Change in volume per atom and distance to the site's neighbours of point defects in crystals that contain germanium

The table lists the change in volume per atom and distance to the site's neighbours of 8 point defects in crystals that contain germanium, calculated with MACE-MPA-0 in MACE.

| crystal | crystal structure | defect | change in volume (%) | mean distance to neighbours (Å) |
|---|---|---|---|---|
| Si2GeSn | Pmma | 12.5% As | -1.2 | 2.626 |
| Si3Ge5 | P3m1 | P-doped, cell of 48 atoms | -0.5 | 2.382 |
| SiGeO4 | I4_1md | B-doped, cell of 36 atoms | -0.5 | 1.964 |
| GeSn2C | P-4m2 | 25% N | 0.0 | 2.291 |
| Si2GeC | P3m1 | 12.5% Ga | 0.0 | 2.354 |
| GeO2 | rutile | Cu-doped, cell of 24 atoms | 0.3 | 1.950 |
| Si3Ge7 | R3m | 11.1% Mn | 0.4 | 2.434 |
| Ge7Sn | P3m1 | Bi-doped, cell of 32 atoms | 0.8 | 2.709 |

No clear link between the change in volume per atom and the distance to the site's neighbours appears in these data. Averaged over the 5 crystals that contain silicon, the change in volume per atom is -0.4 %, against 0.4 % for the rest. The largest change in volume per atom is found for Bi-doped Ge7Sn and the smallest for Si2GeSn with 12.5% As, with 0.8 % and -1.2 %.